The table below gives the gap between filled and empty levels, distance to the site's neighbours and maximum atomic spin moment for 7 point defects in crystals that contain germanium. All values were obtained from r2SCAN+D3(BJ)-ATM calculations carried out in the unnamed plane-wave code.

```
crystal    crystal structure                      defect  gap between filled and empty levels (eV)  mean distance to neighbours (Å)  max. spin moment of an atom (μB)
GeO2                    Pbcn  In-doped, cell of 24 atoms                                     0.000                             2.10                               0.2
ZnGeO3                  Pnma  Ga-doped, cell of 40 atoms                                     0.000                             1.97                               0.1
La2MgGeO6                R-3  In-doped, cell of 40 atoms                                     0.000                             2.09                               0.1
CdCu2GeS4             Pmn2_1  Br-doped, cell of 32 atoms                                     0.237                             2.65                               0.2
Ge                   diamond  Mo-doped, cell of 54 atoms                                     0.370                             2.49                               1.5
Ge2SnO6                   C2  Ag-doped, cell of 36 atoms                                     0.885                             2.01                               0.3
Si3GeO8                 Cmmm   N-doped, cell of 48 atoms                                     1.630                             1.84                               0.6
```

For the majority of entries, a crystal whose gap between filled and empty levels is larger than that of another also has a larger maximum atomic spin moment. This trend is not without exceptions. Ag-doped Ge2SnO6 has a larger gap between filled and empty levels than Mo-doped Ge (0.885 eV against 0.370 eV), yet its maximum atomic spin moment is smaller (0.3 μB against 1.5 μB).